Volume per atom and formation energy for a set of crystals of space group R-3 that contain cobalt

This table holds the volume per atom and formation energy that I calculated for 8 crystals of space group R-3 that contain cobalt. The calculations were done with PBE in VASP 6.6.1. Unlike the other values, the mean atomic mass follows from the formula alone. Volumes from PBE usually come out slightly larger than measured, which makes the densities slightly too low.

```json
[
  {"crystal": "Co6Pd14Bi7", "mean atomic mass (u)": 122.5, "volume per atom (Å³)": 17.6, "formation energy (eV/atom)": 0.022},
  {"crystal": "Tm3Al5Co", "mean atomic mass (u)": 77.8, "volume per atom (Å³)": 19.3, "formation energy (eV/atom)": -0.372},
  {"crystal": "Er3MnCo5", "mean atomic mass (u)": 94.6, "volume per atom (Å³)": 16.2, "formation energy (eV/atom)": -0.039},
  {"crystal": "Co3AuSb8", "mean atomic mass (u)": 112.3, "volume per atom (Å³)": 21.6, "formation energy (eV/atom)": -0.106},
  {"crystal": "CdCoC2O6", "mean atomic mass (u)": 29.1, "volume per atom (Å³)": 10.7, "formation energy (eV/atom)": -1.249},
  {"crystal": "Co6Pd14Sb7", "mean atomic mass (u)": 99.8, "volume per atom (Å³)": 16.0, "formation energy (eV/atom)": -0.183},
  {"crystal": "Co3NiSb12", "mean atomic mass (u)": 106.0, "volume per atom (Å³)": 23.9, "formation energy (eV/atom)": -0.174},
  {"crystal": "BaCo2As2O8", "mean atomic mass (u)": 41.0, "volume per atom (Å³)": 13.6, "formation energy (eV/atom)": -1.448}
]
```

- Sorting by volume per atom shows a tendency: the crystals with a larger volume per atom mostly have a higher mean atomic mass.
- This does not hold for Tm3Al5Co and Co6Pd14Sb7. Although Tm3Al5Co has the larger volume per atom (19.3 Å³ against 16.0 Å³), its mean atomic mass of 77.8 u is lower than that of Co6Pd14Sb7, 99.8 u.
- Among the entries, 3 crystals contain antimony. Their mean volume per atom comes to 20.5 Å³, while the remaining crystals give 15.5 Å³.
- Of all the crystals, Co3NiSb12 has the largest volume per atom, at 23.9 Å³, and CdCoC2O6 has the smallest, at 10.7 Å³.